Here are 14 films that contain copper together with their ionisation energy, electron affinity and minimum direct gap. These values are calculated, not measured: the method is r2SCAN, and the program is the unnamed code.

| crystal | crystal structure | film | ionisation energy (eV) | electron affinity (eV) | minimum direct gap (eV) |
|---|---|---|---|---|---|
| LiCuBrCl(11-20) | P3m1 | 5.8 Å | 5.4 | 2.628 | 2.889 |
| CuBiTeO(100) | P4/nmm | 8.0 Å | 3.9 | 3.628 | 0.476 |
| InCuO2(11-20) | R-3m | 8.4 Å | 4.5 | 4.017 | 0.457 |
| YSc2Cu3O6(11-20) | – | 10 Å, Y at the surface | 3.3 | 1.202 | 2.229 |
| Ba2Cu2O3(100) | – | 13 Å, Ba at the surface | 3.5 | 1.373 | 2.250 |
| Cu2SiS3(110) | Cmc2_1 | 10.9 Å | 5.5 | 4.045 | 1.693 |
| CaCu2S2(11-20) | P-3m1 | 3.8 Å | 4.1 | 2.337 | 1.749 |
| In2CuAgTe2Se2(100) | C2 | 15.2 Å | 5.1 | 4.212 | 1.003 |
| AlInCu2O4(11-20) | P-3m1 | 6.2 Å | 4.7 | 3.938 | 0.723 |
| CuSbS2(100) | Pnma | 15.0 Å | 5.1 | 4.808 | 0.675 |
| InCu3O2(0001) | R-3m | 6.5 Å | 4.8 | 3.759 | 1.047 |
| Sc2InCu3O6(11-20) | – | 10 Å, In at the surface | 4.4 | 3.306 | 1.209 |
| CuI(110) | zinc blende | 10.6 Å | 4.8 | 2.791 | 2.023 |
| CuScO2(11-20) | R-3m | 4.8 Å | 4.1 | 1.758 | 2.380 |

If we sort by minimum direct gap, LiCuBrCl(11-20) comes out on top with 2.889 eV and InCuO2(11-20) ends up last with 0.457 eV. Now compare minimum direct gap with electron affinity. On the whole, the crystals with a larger minimum direct gap are the ones whose electron affinity is smaller. A departure from this is found for Cu2SiS3(110) and CuBiTeO(100). Although the minimum direct gap of Cu2SiS3(110) is larger (1.693 eV versus 0.476 eV), its electron affinity is larger (4.045 eV versus 3.628 eV).